### Lattice parameter a, density and lattice parameter b across crystals of space group Ama2 that contain tungsten

We report lattice parameter a, density and lattice parameter b of 6 crystals of space group Ama2 that contain tungsten, all computed with MACE-MPA-0 using MACE.

| crystal | a (Å) | density (g/cm³) | b (Å) |
|---|---|---|---|
| AlWMo2 | 4.969 | 10.9 | 7.04 |
| WMo | 5.065 | 14.5 | 7.12 |
| W3Mo | 5.072 | 16.7 | 7.13 |
| TiW3 | 5.079 | 15.4 | 7.14 |
| TaW3 | 5.111 | 18.2 | 7.24 |
| Fe3RuW2 | 7.718 | 13.7 | 8.29 |

The ranking by lattice parameter a matches the ranking by lattice parameter b without exception. Among these crystals, Fe3RuW2 shows the largest lattice parameter a and AlWMo2 the smallest, with 7.718 Å and 4.969 Å. The mean lattice parameter a is 5.035 Å for the 3 crystals that contain molybdenum and 5.969 Å for all others.